Crystals with the fcc structure: calculated density, mean nearest-neighbour distance and density of states near the Fermi level

For 12 crystals with the fcc structure, the table reports the density, mean nearest-neighbour distance and density of states near the Fermi level. All entries come from vdW-DF-cx calculations that we run in SIESTA.

\begin{tabular}{lrrr}
\hline
crystal & density (g/cm³) & mean nearest-neighbour distance (Å) & DOS within 0.2 eV of the Fermi level (states/eV per atom) \\
\hline
Au & 19.0 & 2.90 & 0.276 \\
Ta & 16.4 & 2.96 & 1.193 \\
Cd & 8.8 & 3.10 & 0.353 \\
Pd & 12.1 & 2.74 & 2.126 \\
W & 18.9 & 2.84 & 1.303 \\
Co & 9.3 & 2.46 & 1.157 \\
Pt & 21.3 & 2.78 & 1.828 \\
Nb & 8.4 & 2.96 & 1.499 \\
Cu & 9.2 & 2.53 & 0.289 \\
Ni & 9.2 & 2.46 & 1.700 \\
Ir & 22.5 & 2.72 & 0.910 \\
Ti & 4.7 & 2.88 & 1.657 \\
\hline
\end{tabular}

No systematic connection between density and mean nearest-neighbour distance appears in these data.